**Table of effective hole mass and band gap for crystals of four elements**

For 7 crystals of four elements, the effective hole mass and band gap were calculated with revTPSS using VASP 6.6.1. The results are given in the table below. These calculations were performed on structures previously relaxed with PBE. The mean atomic mass was not calculated but followed directly from the formula of each crystal.

\begin{tabular}{lrrrr}
\hline
crystal & structure & mean atomic mass (u) & hole mass (mₑ) & band gap (eV) \\
\hline
Pb3TeSeS & Cm & 143.37 & 0.261 & 0.57 \\
Zr6TiGeO16 & C2 & 38.49 & 1.858 & 3.64 \\
YAl2BN4 & P3m1 & 26.21 & 0.674 & 1.83 \\
Y2TaNbO8 & C2 & 48.30 & 1.760 & 3.78 \\
KLaZr2O6 & I-42m & 45.64 & 1.314 & 3.75 \\
BaCa7Zn4S12 & Pm & 44.34 & 0.734 & 2.36 \\
YScInN3 & I4mm & 48.45 & 0.363 & 0.67 \\
\hline
\end{tabular}

The effective hole mass was largest for Zr6TiGeO16 (1.858 mₑ) and smallest for Pb3TeSeS (0.261 mₑ). On the whole, the effective hole mass and the band gap rose together: crystals whose effective hole mass was larger mostly also had a larger band gap.

Compared with Y2TaNbO8, Zr6TiGeO16 had a larger effective hole mass (1.858 mₑ against 1.760 mₑ) but a smaller band gap (3.64 eV against 3.78 eV), contrary to the trend. The mean effective hole mass was 1.644 mₑ among the 3 crystals that contain oxygen and 0.508 mₑ among those that did not.